Listed are 11 films that contain tin with their work function and mean nearest-neighbour distance, as calculated by PBEsol in the unnamed code.

| crystal | crystal structure | film | work function (eV) | mean nearest-neighbour distance (Å) |
|---|---|---|---|---|
| Si3GeSn2C4(11-20) | R3m | 5.1 Å | 4.8 | 1.966 |
| MnNi2Sn(110) | Heusler | 4.2 Å | 4.4 | 2.477 |
| TiSnSe(11-20) | P3m1 | 6.7 Å | 4.3 | 2.559 |
| Cu3Sn(0001) | P6_3/mmc | 6.4 Å | 4.6 | 2.614 |
| Cu2Sn3(0001) | P6_3/mmc | 18.8 Å | 4.3 | 2.620 |
| NiIrSn4(101) | P4/mmm | 10.9 Å | 4.3 | 2.677 |
| GeSn(100) | C2/m | 10.7 Å | 4.3 | 2.714 |
| CuAu5Sn6(100) | C2/m | 19.8 Å | 4.6 | 2.732 |
| Ti3Sn(110) | Fm-3m | 6.9 Å | 4.2 | 2.759 |
| HgSnPb2(010) | Cm | 5.1 Å | 4.1 | 3.062 |
| SnPb3(0001) | P6_3/mmc | 14.1 Å | 3.8 | 3.282 |

A larger work function mostly goes with a smaller mean nearest-neighbour distance. One departure from this is found for CuAu5Sn6(100) compared with TiSnSe(11-20). The work function is larger for CuAu5Sn6(100) (4.6 eV against 4.3 eV), but the mean nearest-neighbour distance is larger (2.732 Å against 2.559 Å).